# Computed volume per atom, density and Debye temperature, crystals of three elements

This table gives calculated volume per atom, density and Debye temperature of 10 crystals of three elements. The calculations were done with PET-OMAD-S in UPET.

| crystal | structure | volume per atom (Å³) | density (g/cm³) | elastic Debye temperature (K) |
|---|---|---|---|---|
| BeAl2Rh3 | P-3m1 | 12.3 | 8.36 | 496 |
| NbSiC2 | P6_3mc | 12.2 | 4.93 | 571 |
| Cu4BrCl3 | P-43m | 19.3 | 4.75 | 187 |
| Pb4CCl4 | I4/mmm | 24.4 | 7.44 | 90 |
| NbWMo2 | F-43m | 15.9 | 12.24 | 353 |
| Mo3PC2 | R32 | 11.6 | 8.19 | 658 |
| Ga3Sb2As | P3m1 | 26.6 | 5.50 | 256 |
| NiBiSe | P2_13 | 19.4 | 9.91 | 258 |
| Na2PtS2 | Immm | 19.7 | 5.15 | 182 |
| TiNbMo2 | P2/m | 15.8 | 8.72 | 318 |

For most crystals, the higher the Debye temperature, the smaller the volume per atom. Compare Ga3Sb2As and Na2PtS2. With 256 K, the Debye temperature of Ga3Sb2As is higher than the 182 K of Na2PtS2, yet its volume per atom, 26.6 Å³, is larger than 19.7 Å³. The highest Debye temperature belongs to Mo3PC2 with 658 K, the lowest Debye temperature to Pb4CCl4 with 90 K.